### Shear modulus, maximum zone-centre phonon frequency without LO shift and formation energy for a set of crystals that contain indium

Below are shear modulus, maximum zone-centre phonon frequency without LO shift and formation energy of 15 crystals that contain indium. They come from MACE-MPA-0 calculations run in MACE.

| crystal | structure | shear modulus (GPa) | max. phonon at Γ, no LO shift (cm⁻¹) | formation energy (eV/atom) |
|---|---|---|---|---|
| InAu6Sn | P-6m2 | 9.37 | 132 | −0.09 |
| In3NiAg | P3m1 | 24.00 | 178 | −0.05 |
| InPd2Sb | Pmma | 23.01 | 180 | −0.47 |
| GaIn6Sb7 | R3 | 18.64 | 193 | −0.12 |
| GaIn2Sb2As | P3m1 | 20.70 | 200 | −0.16 |
| Al3In3Co2Au2 | Pm | 39.62 | 300 | −0.19 |
| In4As3P | Pc | 22.69 | 301 | −0.24 |
| Al2In4Sb3As3 | C2 | 21.28 | 315 | −0.21 |
| LiInO | P4/mmm | 31.24 | 362 | −1.23 |
| AlGa2In3P6 | Cm | 36.16 | 402 | −0.34 |
| Al2GaIn2P5 | Cm | 38.21 | 415 | −0.41 |
| Al3InCd2O8 | Cm | 46.67 | 646 | −2.23 |
| AlInO3 | R3c | 91.26 | 650 | −2.39 |
| AlGa2InO6 | P-3m1 | 70.99 | 654 | −2.12 |
| GaInCu2O4 | P-3m1 | 43.82 | 658 | −1.33 |

As a tendency, a higher maximum zone-centre phonon frequency without LO shift goes with a lower formation energy. One exception involves Al2In4Sb3As3 and InPd2Sb. Of the two, Al2In4Sb3As3 has the higher maximum zone-centre phonon frequency without LO shift, 315 cm⁻¹ to 180 cm⁻¹. Its formation energy, at −0.21 eV/atom, is higher than the −0.47 eV/atom of InPd2Sb. The mean formation energy is −1.86 eV/atom among the 5 crystals that contain oxygen. It is −0.23 eV/atom among the others.

The calculations say nothing about whether each crystal can be made. Some are only known on paper.